Computed density of states near the Fermi level, formation energy and longitudinal speed of sound: crystals that contain carbon

For this exercise we took 12 crystals that contain carbon and calculated their density of states near the Fermi level, formation energy and longitudinal speed of sound with PBEsol, using Quantum ESPRESSO. The results are in the table.

```json
[
  {"crystal": "Ta3AlC", "structure": "Pm-3m", "DOS within 0.2 eV of the Fermi level (states/eV per atom)": 1.32, "formation energy (eV/atom)": -0.1392, "longitudinal speed of sound (km/s)": 4.39},
  {"crystal": "Sc3PbC", "structure": "Pm-3m", "DOS within 0.2 eV of the Fermi level (states/eV per atom)": 0.50, "formation energy (eV/atom)": -0.7586, "longitudinal speed of sound (km/s)": 5.80},
  {"crystal": "CdNi3C", "structure": "Pm-3m", "DOS within 0.2 eV of the Fermi level (states/eV per atom)": 0.79, "formation energy (eV/atom)": -0.0246, "longitudinal speed of sound (km/s)": 5.83},
  {"crystal": "Mn3InC", "structure": "Pm-3m", "DOS within 0.2 eV of the Fermi level (states/eV per atom)": 0.90, "formation energy (eV/atom)": -0.0471, "longitudinal speed of sound (km/s)": 6.52},
  {"crystal": "TiTa2CN2", "structure": "P-6m2", "DOS within 0.2 eV of the Fermi level (states/eV per atom)": 0.69, "formation energy (eV/atom)": -1.0865, "longitudinal speed of sound (km/s)": 6.85},
  {"crystal": "ZrHfC2", "structure": "P4/mmm", "DOS within 0.2 eV of the Fermi level (states/eV per atom)": 0.14, "formation energy (eV/atom)": -0.9754, "longitudinal speed of sound (km/s)": 7.06},
  {"crystal": "TaVC2", "structure": "P4/mmm", "DOS within 0.2 eV of the Fermi level (states/eV per atom)": 0.49, "formation energy (eV/atom)": -0.5518, "longitudinal speed of sound (km/s)": 7.72},
  {"crystal": "Zr3TaC4", "structure": "Pm-3m", "DOS within 0.2 eV of the Fermi level (states/eV per atom)": 0.21, "formation energy (eV/atom)": -0.8949, "longitudinal speed of sound (km/s)": 7.78},
  {"crystal": "ZrMoCN", "structure": "P4/mmm", "DOS within 0.2 eV of the Fermi level (states/eV per atom)": 0.46, "formation energy (eV/atom)": -0.8470, "longitudinal speed of sound (km/s)": 8.17},
  {"crystal": "TiNb2C3", "structure": "Immm", "DOS within 0.2 eV of the Fermi level (states/eV per atom)": 0.33, "formation energy (eV/atom)": -0.7704, "longitudinal speed of sound (km/s)": 9.19},
  {"crystal": "Ti2VC3", "structure": "I4/mmm", "DOS within 0.2 eV of the Fermi level (states/eV per atom)": 0.35, "formation energy (eV/atom)": -0.7867, "longitudinal speed of sound (km/s)": 10.23},
  {"crystal": "SiC", "structure": "Imm2", "DOS within 0.2 eV of the Fermi level (states/eV per atom)": 0.13, "formation energy (eV/atom)": 0.0874, "longitudinal speed of sound (km/s)": 11.11}
]
```

Looking down the longitudinal speed of sound column, we found the largest value for SiC (11.11 km/s) and the smallest for Ta3AlC (4.39 km/s). When we sorted the crystals by longitudinal speed of sound, the density of states near the Fermi level mostly went the other way: where the longitudinal speed of sound was higher, the density of states near the Fermi level was usually lower. The trend did not hold for every pair. ZrMoCN had the higher longitudinal speed of sound (8.17 km/s against 7.06 km/s), yet its density of states near the Fermi level (0.46 states/eV per atom) was higher than that of ZrHfC2 (0.14 states/eV per atom).